Below are 6 crystals that contain bromine. The volume per atom, formation energy, maximum atomic spin moment and band gap in the table come from PBE calculations run in VASP. Band gaps from PBE usually fall short of the measured ones.

```
crystal	structure	volume per atom (Å³)	formation energy (eV/atom)	max. spin moment of an atom (μB)	band gap (eV)
CsCuBr3	P6_3/mmc	32.4	-0.9783	0.445	0.000
Ce3GaBr3	Pm-3m	31.3	-1.2410	0.986	0.000
Ce2Br3Cl3	Pm	29.1	-2.1078	0.986	0.000
Mn2BrN	R-3m	13.6	-0.0580	2.713	0.000
CrCuAsBr	R3m	20.6	-0.0061	3.060	0.485
CrBrCl	P4/nmm	23.0	-0.4215	3.779	0.000
```

The maximum atomic spin moment and the volume per atom tend to move in opposite directions in this table. CrBrCl has a larger maximum atomic spin moment than Mn2BrN (3.779 μB vs. 2.713 μB), yet the volume per atom of CrBrCl is larger: 23.0 Å³ vs. 13.6 Å³. Mn2BrN sits at the low end with a volume per atom of 13.6 Å³, and CsCuBr3 at the high end with 32.4 Å³.